# Crystals that contain mercury: calculated mean nearest-neighbour distance and minimum optical phonon frequency

Calculations with the unnamed plane-wave code at the r2SCAN level supply the mean nearest-neighbour distance and minimum optical phonon frequency of the 18 crystals that contain mercury assembled in the table.

\begin{tabular}{lrrr}
\hline
crystal & structure & mean nearest-neighbour distance (Å) & min. optical phonon at Γ (cm⁻¹) \\
\hline
Mg3HgTe4 & P-43m & 2.8039 & 33 \\
ZnCd3HgS5 & Cm & 2.4623 & 27 \\
Hg3S2Cl2 & I2\_13 & 2.5625 & 26 \\
Cd2HgTe3 & Imm2 & 2.8399 & 25 \\
ZnCdHgTe3 & Imm2 & 2.7518 & 24 \\
AlAgHg2Te4 & I-42m & 2.7108 & 23 \\
CdHg2S3 & Imm2 & 2.5512 & 23 \\
Zn2CdHgTe4 & R3m & 2.7119 & 21 \\
Cd2Hg2SeS3 & P3m1 & 2.5686 & 21 \\
HgO & R3m & 2.2219 & 19 \\
MgHg2Te3 & P3m1 & 2.8230 & 19 \\
CdHg3SeS3 & Amm2 & 2.5694 & 18 \\
Hg2SeS & P3m1 & 2.6054 & 18 \\
Zn2CdHg2Te5 & Imm2 & 2.7496 & 15 \\
Hg5Te2Se2S & R3m & 2.6771 & 14 \\
Hg3TeSeS & Imm2 & 2.6648 & 12 \\
Hg5Te2S3 & R3m & 2.6148 & 12 \\
HgSO4 & F-43m & 1.5885 & -141 \\
\hline
\end{tabular}

Of the crystals in the table, Cd2HgTe3 has the largest mean nearest-neighbour distance, at 2.8399 Å, while HgSO4 has the smallest, at 1.5885 Å. Within this table, the mean nearest-neighbour distance and the minimum optical phonon frequency show no clear relation to each other. In the table of phonon frequencies, negative values denote imaginary frequencies, and their presence indicates that the structure is not stable in this form.